For 10 crystals that contain iron, the table gives the density and volume per atom as calculated with PBEsol in Quantum ESPRESSO. The mean atomic mass follows from the formula and is not a calculated result.

```
crystal	structure	density (g/cm³)	mean atomic mass (u)	volume per atom (Å³)
Fe2RuPb	Heusler	12.0	104.99	14.5
Fe3Co3Pt2	Pmmm	12.6	91.81	12.1
Sc2TaNbFe2Ru2	Pma2	9.4	84.70	14.9
Ti2FeRe	P4/mmm	10.2	84.45	13.7
FeAgAs	P4/nmm	8.9	79.55	14.8
Sc6FeTe2	P-62m	5.1	64.53	20.8
MnFe2Ni9	P4/mmm	9.0	57.91	10.7
BaSrFe4P4	Cmmm	5.7	57.22	16.6
FeCu2GeS4	I-42m	4.5	47.98	17.8
BaMgFeH6	F-43m	3.9	24.84	10.4
```

Crystals with a higher mean atomic mass tend to have a higher density. One exception is Fe2RuPb, whose mean atomic mass (104.99 u) is higher than that of Fe3Co3Pt2 (91.81 u) while its density (12.0 g/cm³) is lower than that of Fe3Co3Pt2 (12.6 g/cm³).

Fe2RuPb is less dense than Fe3Co3Pt2 despite its heavier atoms because they take up more room, 14.5 Å³ per atom against 12.1 Å³. The density is highest for Fe3Co3Pt2 (12.6 g/cm³) and lowest for BaMgFeH6 (3.9 g/cm³).